For 8 crystals of space group I-4m2 that contain carbon, the table reports the band gap, lattice parameter a and density as calculated with PBE in VASP.

| crystal | band gap (eV) | a (Å) | density (g/cm³) |
|---|---|---|---|
| Ge4C | 0.00 | 3.742 | 5.4 |
| Si9C | 0.00 | 3.709 | 2.4 |
| Si5Ge3C2 | 0.00 | 3.572 | 3.8 |
| Si5Ge2C3 | 0.00 | 3.363 | 3.8 |
| Si6PbC7 | 0.69 | 3.177 | 4.8 |
| Si6SnC7 | 1.09 | 3.161 | 3.9 |
| ZrSi6C7 | 0.53 | 3.157 | 3.6 |
| Si6GeC7 | 1.36 | 3.120 | 3.6 |

The table shows a tendency for the lattice parameter a to be smaller when the band gap is larger. One exception involves Si6PbC7 and ZrSi6C7. The band gap of Si6PbC7 (0.69 eV) exceeds that of ZrSi6C7 (0.53 eV), while its lattice parameter a (3.177 Å) is larger than that of ZrSi6C7 (3.157 Å). The band gap drops steadily along Si6GeC7 1.36 eV, Si6SnC7 1.09 eV, Si6PbC7 0.69 eV, where a single element descends its group. PBE tends to give slightly larger volumes than measurement, and correspondingly slightly lower densities.